I calculated the change in volume per atom and distance to the site's neighbours of 15 niobium-doped crystals with PBEsol in VASP 6.6.1 and list the results in the table below.

| crystal | crystal structure | defect | change in volume (%) | mean distance to neighbours (Å) |
|---|---|---|---|---|
| Ta2O5 | Pbam | Nb-doped, cell of 28 atoms | -0.05 | 1.9211 |
| ReWO6 | P4/mbm | Nb-doped, cell of 32 atoms | 0.54 | 1.9560 |
| SrTiO3 | I4/mcm | Nb-doped, cell of 40 atoms | 1.21 | 1.9711 |
| ZrTi2Pb3O9 | Pm | Nb-doped, cell of 30 atoms | 0.77 | 1.9742 |
| LaTa2AgO7 | I-4m2 | Nb-doped, cell of 44 atoms | -0.08 | 1.9998 |
| ScTaO4 | Pc | Nb-doped, cell of 24 atoms | -0.01 | 2.0601 |
| ZrTi2N3 | P-3m1 | Nb-doped, cell of 24 atoms | -1.08 | 2.2175 |
| CaVO2 | C2/m | Nb-doped, cell of 32 atoms | 0.48 | 2.2238 |
| HfMoN2 | P-6m2 | Nb-doped, cell of 36 atoms | -0.50 | 2.2732 |
| Zr2Hf2N3 | R3m | Nb-doped, cell of 28 atoms | -0.65 | 2.2736 |
| Cu2ZnSnS4 | I-4 | Nb-doped, cell of 32 atoms | -0.80 | 2.3466 |
| MoP | WC type | Nb-doped, +1.2% biaxial strain in the (0001) plane, cell of 36 atoms | 0.33 | 2.4760 |
| Si | diamond | Nb-doped, cell of 32 atoms | 1.33 | 2.5004 |
| TiSi | Cmmm | Nb-doped, cell of 32 atoms | 0.63 | 2.7519 |
| Ti7TaSi8 | Pmmm | Nb-doped, cell of 32 atoms | 0.59 | 2.7521 |

I find the largest distance to the site's neighbours for Nb-doped Ti7TaSi8 and the smallest for Nb-doped Ta2O5, at 2.7521 Å and 1.9211 Å respectively. No consistent trend links the distance to the site's neighbours to the change in volume per atom among these crystals. A nearly identical distance to the site's neighbours (1.9711 Å for Nb-doped SrTiO3, 1.9998 Å for Nb-doped LaTa2AgO7) does not imply a similar change in volume per atom: the values are 1.21 % and -0.08 %. The 3 crystals that contain silicon have a mean distance to the site's neighbours of 2.6681 Å, against 2.1411 Å for the rest.